**Computed volume per atom and band gap of crystals of space group P-43m**

For 12 crystals of space group P-43m we calculated the volume per atom and band gap with PBE in VASP, and the table collects the results. We didn't compute the mean atomic mass. It is set by the formula of each crystal.

```
crystal,volume per atom (Å³),band gap (eV),mean atomic mass (u)
Ti4GeC3,15.4,0.00,38
Zr4GeC3,18.9,0.00,59
B4SbP3,13.2,0.92,32
CuAg3I4,34.1,1.10,112
Ca4Mg3Ge4Pb,27.2,0.00,61
Al3GaBi4,33.6,0.00,123
CdHg3Te4,36.7,0.00,153
CuAg3Br4,29.2,0.55,88
K4SeS4,31.5,1.40,40
Mg3Cu3As4,20.4,0.00,56
V3MnFe4Co4Si4,11.2,0.00,49
Co4Cu5Si3,13.4,0.00,53
```

The volume per atom is largest for CdHg3Te4 (36.7 Å³) and smallest for V3MnFe4Co4Si4 (11.2 Å³). If you sort by volume per atom, the mean atomic mass tends to climb along with it. It is a tendency, not a strict rule. K4SeS4 and Zr4GeC3 go against the trend. K4SeS4 has the larger volume per atom of the two (31.5 Å³ versus 18.9 Å³), but its mean atomic mass of 40 u is lower than the 59 u we get for Zr4GeC3.